# Formation energy and longitudinal speed of sound in crystals of space group P4/mmm

The table lists the formation energy and longitudinal speed of sound of 12 crystals of space group P4/mmm. All values were calculated with PBEsol in the unnamed code.

| crystal | formation energy (eV/atom) | longitudinal speed of sound (km/s) |
|---|---|---|
| NaLaZr2O6 | -3.207 | 7.1 |
| Sr2Ti2O5 | -3.013 | 7.0 |
| BaNaTa2O6 | -2.858 | 6.6 |
| LaAl2SbO6 | -2.669 | 7.6 |
| Zr2TiNbN4 | -1.696 | 8.4 |
| NbAl5Rh4 | -0.930 | 6.6 |
| NbAlRu2 | -0.569 | 6.5 |
| Sc2TaNbRu4 | -0.557 | 5.9 |
| Al6Cu3PtRu2 | -0.538 | 5.8 |
| Ti2Al5Ru | -0.347 | 6.9 |
| NiSiGe | -0.341 | 5.6 |
| WMo3 | -0.007 | 6.1 |

The formation energy and the longitudinal speed of sound tend to move in opposite directions. A higher formation energy usually comes with a lower longitudinal speed of sound. Not every pair fits. For Zr2TiNbN4 the formation energy is -1.696 eV/atom and the longitudinal speed of sound is 8.4 km/s. For Sr2Ti2O5 they are -3.013 eV/atom and 7.0 km/s. The longitudinal speed of sound of Zr2TiNbN4 is higher, although its formation energy is higher. The tendency also fails for Ti2Al5Ru compared with NbAlRu2. Ti2Al5Ru has the higher formation energy (-0.347 eV/atom against -0.569 eV/atom). Its longitudinal speed of sound is nevertheless higher (6.9 km/s against 6.5 km/s). Zr2TiNbN4 has the highest longitudinal speed of sound in the table, 8.4 km/s. NiSiGe has the lowest longitudinal speed of sound, 5.6 km/s. Of the crystals listed, 3 contain titanium. Mean longitudinal speed of sound: 7.4 km/s. Mean for the remainder: 6.4 km/s.